Here we look at 11 point defects in crystals that contain copper. For each one, the defect formation energy and maximum atomic spin moment were calculated with PBEsol, using VASP.

\begin{tabular}{lrrrr}
\hline
crystal & crystal structure & defect & defect formation energy (eV) & max. spin moment of an atom (μB) \\
\hline
ScInCu2O4 & P-3m1 & In vacancy, cell of 31 atoms & 6.04 & 0.224 \\
Na2Cu2TeO6 & C2/m & Cu vacancy, cell of 32 atoms & 1.65 & 0.503 \\
NiCu & P4/mmm & Ni-on-Cu antisite, cell of 32 atoms & 0.04 & 0.364 \\
Cu8SO3 & P-42m & S-on-Cu antisite (next to 2 O), cell of 24 atoms & 1.02 & 0.141 \\
Cs2CuF6 & Fm-3m & N interstitial, cell of 37 atoms & 0.50 & 0.799 \\
Al2CuO4 & Imma & Cu-on-Al antisite (6-fold site), cell of 28 atoms & 6.80 & 0.747 \\
CrCuS2 & R3m & Cu-on-S antisite (4-fold site), cell of 28 atoms & 4.02 & 2.777 \\
AlInCu2O4 & R-3m & In vacancy, cell of 31 atoms & 5.19 & 0.218 \\
SrTiCuH6 & F-43m & Ti-on-Sr antisite, cell of 36 atoms & 1.33 & 1.854 \\
Sr3Fe2CuO6 & P4/mmm & Sr vacancy (site 2 of 2), cell of 47 atoms & 5.72 & 2.819 \\
Cr2CuS4 & spinel & Cu-on-Cr antisite, cell of 28 atoms & 2.03 & 2.594 \\
\hline
\end{tabular}

There is no clear link between the defect formation energy and the maximum atomic spin moment among these crystals. Of the crystals in the table, the Sr vacancy in Sr3Fe2CuO6 has the largest maximum atomic spin moment, at 2.819 μB, and the S-on-Cu antisite in Cu8SO3 has the smallest, at 0.141 μB. The defects are neutral, and their energies are for atoms exchanged with the pure elements.